Calculations with PET-OMat-S in UPET gave the maximum zone-centre phonon frequency without LO shift and density for 9 crystals of space group Amm2, which are tabulated below. The mean atomic mass in the table was obtained directly from the formula and not from the calculations.

| crystal | mean atomic mass (u) | max. phonon at Γ, no LO shift (cm⁻¹) | density (g/cm³) |
|---|---|---|---|
| InPdSn | 113.3 | 137 | 8.537 |
| Cu2AuSn | 110.7 | 191 | 11.165 |
| K2PtI3Br | 104.8 | 197 | 4.104 |
| TiNb5Ru7W | 100.3 | 256 | 10.501 |
| TiNb5AlRu7 | 89.1 | 322 | 9.493 |
| RuWO5 | 52.1 | 891 | 6.470 |
| Zn2CdNiO4 | 45.7 | 547 | 5.433 |
| MgCu3O4 | 34.9 | 597 | 4.681 |
| Li12Sc4SO11 | 16.8 | 671 | 2.311 |

- Crystals with a higher mean atomic mass mostly showed a lower maximum zone-centre phonon frequency without LO shift.
- Against this tendency, the mean atomic mass of RuWO5 (52.1 u) exceeded that of MgCu3O4 (34.9 u), while the maximum zone-centre phonon frequency without LO shift of RuWO5, at 891 cm⁻¹, was higher than that of MgCu3O4, at 597 cm⁻¹.
- The calculations placed RuWO5 at the top of the range in maximum zone-centre phonon frequency without LO shift, with 891 cm⁻¹, and InPdSn at the bottom, with 137 cm⁻¹.
- The mean maximum zone-centre phonon frequency without LO shift was 676 cm⁻¹ among the 4 crystals that contain oxygen and 221 cm⁻¹ among the others.